Calculated density of states near the Fermi level and mean nearest-neighbour distance for a set of films that contain silicon

The table lists the density of states near the Fermi level and mean nearest-neighbour distance of 8 films that contain silicon, calculated at the r2SCAN level with the unnamed code.

| crystal | crystal structure | film | DOS within 0.2 eV of the Fermi level (states/eV per atom) | mean nearest-neighbour distance (Å) |
|---|---|---|---|---|
| HfTiSi4(010) | Amm2 | 3.6 Å | 0.705 | 2.417 |
| Co2CuAuSi4(010) | – | 11 Å, Au at the surface | 0.501 | 2.297 |
| Zr3Ti3SiGe2(10-10) | P-62m | 12.1 Å | 0.828 | 2.656 |
| Si7C(010) | Cm | 5.4 Å | 0.190 | 2.079 |
| NiPtSi2(010) | Pmc2_1 | 5.9 Å | 0.617 | 2.299 |
| ThOs2Si2(100) | I4/mmm | 6.3 Å | 0.808 | 2.525 |
| Ba3Al2Si2(010) | – | 10 Å, Ba at the surface | 0.638 | 2.881 |
| NiIrSi2(010) | Pmc2_1 | 17.9 Å | 0.288 | 2.313 |

The density of states near the Fermi level ranges from 0.190 states/eV per atom for Si7C(010) to 0.828 states/eV per atom for Zr3Ti3SiGe2(10-10). The mean nearest-neighbour distance generally follows the density of states near the Fermi level, being larger in crystals whose density of states near the Fermi level is higher. One departure from the trend concerns ThOs2Si2(100) and Ba3Al2Si2(010): the density of states near the Fermi level of ThOs2Si2(100) is higher (0.808 states/eV per atom versus 0.638 states/eV per atom), yet its mean nearest-neighbour distance (2.525 Å) is smaller than that of Ba3Al2Si2(010) (2.881 Å).